For 9 elemental crystals, the density of states near the Fermi level and mean nearest-neighbour distance were calculated with HSE06, using the unnamed plane-wave code, and are given below.

| crystal | DOS within 0.2 eV of the Fermi level (states/eV per atom) | mean nearest-neighbour distance (Å) |
|---|---|---|
| Mo (Ibam) | 0.857 | 2.54 |
| Cu (hcp) | 0.247 | 2.56 |
| W (Ibam) | 0.691 | 2.62 |
| Rh (hcp) | 1.280 | 2.67 |
| Rh (bcc) | 0.810 | 2.67 |
| Nb (Fddd) | 0.897 | 2.70 |
| Pt (I4/mmm) | 0.881 | 2.71 |
| Ti (Fddd) | 1.046 | 2.74 |
| Sn (diamond) | 0.011 | 2.84 |

The density of states near the Fermi level ranged from 0.011 states/eV per atom for Sn to 1.280 states/eV per atom for Rh (hcp). No clear relation between the mean nearest-neighbour distance and the density of states near the Fermi level was seen in this table.